Listing of Young's modulus, birefringence and effective electron mass for crystals that contain lutetium

We calculate Young's modulus, birefringence and effective electron mass for 6 crystals that contain lutetium with PBEsol, using VASP, and list them below.

```
crystal                    Young's modulus (GPa)  birefringence, extraordinary less ordinary index  electron mass (mₑ)
LuAl3O6 (R3)                                 274                                             -0.03                0.39
LuYO3 (R32)                                  178                                             -0.06                0.43
LuGaO3 (cubic perovskite)                    267                                              0.00                0.47
RbLuF4 (R-3m)                                 76                                              0.01                0.49
LuNiP (half-Heusler)                         145                                              0.00                0.62
LuYF6 (Fm-3m)                                 85                                              0.00                0.63
```

At the top in effective electron mass stands LuYF6 with 0.63 mₑ, at the bottom LuAl3O6 with 0.39 mₑ. Sorting by effective electron mass roughly reverses the order by Young's modulus: the larger the effective electron mass, the lower the Young's modulus, on the whole.

Compare LuGaO3 with LuYO3: the effective electron mass of LuGaO3 is larger at 0.47 mₑ (against 0.43 mₑ), but its Young's modulus of 267 GPa is higher than the 178 GPa of LuYO3. Splitting the table gives a mean effective electron mass of 0.43 mₑ for the 3 crystals that contain oxygen and 0.58 mₑ for the rest.